## Crystals of the CsCl type: lattice parameter a, transverse speed of sound and melting point

Listed below are 9 crystals of the CsCl type together with their lattice parameter a, transverse speed of sound and melting point, as calculated in VASP at the PBEsol level. Melting points come from a machine-learned potential, with a correction to PBEsol.

| crystal | a (Å) | transverse speed of sound (km/s) | melting point (K) |
|---|---|---|---|
| CaCd | 3.773 | 2.103 | 1013 |
| CaHg | 3.721 | 1.737 | 1186 |
| CaPd | 3.471 | 1.898 | 1012 |
| YCu | 3.424 | 2.449 | 1232 |
| ScPt | 3.263 | 1.974 | 2161 |
| MgAu | 3.257 | 1.765 | 1352 |
| ZrOs | 3.248 | 2.826 | 2202 |
| ZrRu | 3.232 | 3.002 | 2290 |
| AlRu | 2.976 | 3.786 | 2541 |

The transverse speed of sound and the melting point tend to rise together: a higher transverse speed of sound mostly goes with a higher melting point. Compare CaCd with MgAu. The transverse speed of sound is 2.103 km/s for CaCd and 1.765 km/s for MgAu, so CaCd has the higher transverse speed of sound, but its melting point is lower: 1013 K against 1352 K. Compare also CaPd with CaHg. Of the two, CaPd has the higher transverse speed of sound, 1.898 km/s as opposed to 1.737 km/s, and yet the lower melting point, 1012 K as opposed to 1186 K. If we separate out the 3 crystals that contain calcium, their mean transverse speed of sound comes to 1.913 km/s, compared with 2.634 km/s for the rest. For the transverse speed of sound, the extremes are AlRu (3.786 km/s) and CaHg (1.737 km/s), the former being the highest and the latter the lowest.